The density of states near the Fermi level and maximum atomic spin moment shown in the table for 7 point defects in crystals that contain cobalt are not measured but computed, using PW91 as implemented in SIESTA 5.4.2. It should be kept in mind that the geometries come from a prior relaxation with PBE.

| crystal | crystal structure | defect | DOS within 0.4 eV of the Fermi level (states/eV per atom) | max. spin moment of an atom (μB) |
|---|---|---|---|---|
| Co2PBr | P-6m2 | 25% Fe | 0.868 | 2.248 |
| MnCoNiPd | Pmmm | 25% Zn | 1.038 | 3.606 |
| CoNiSi | half-Heusler | Ni-on-Co antisite, cell of 24 atoms | 1.204 | 1.400 |
| CoIr | R-3m | Co-on-Ir antisite, −1.5% biaxial strain in the (0001) plane, cell of 32 atoms | 1.350 | 1.674 |
| Al4Co3Rh | Im-3m | Fe-doped, cell of 32 atoms | 0.455 | 3.011 |
| VFeCoSi | F-43m | Co-on-V antisite, cell of 32 atoms | 0.687 | 1.295 |
| Fe3Co2Ni | P-3m1 | Pt-doped, cell of 36 atoms | 0.962 | 2.881 |

The maximum atomic spin moment does not appear to follow the density of states near the Fermi level in any clear way for these crystals. The density of states near the Fermi level ranges from 0.455 states/eV per atom for Fe-doped Al4Co3Rh up to 1.350 states/eV per atom for the Co-on-Ir antisite in CoIr, so these two crystals mark the lowest and the highest density of states near the Fermi level in the table.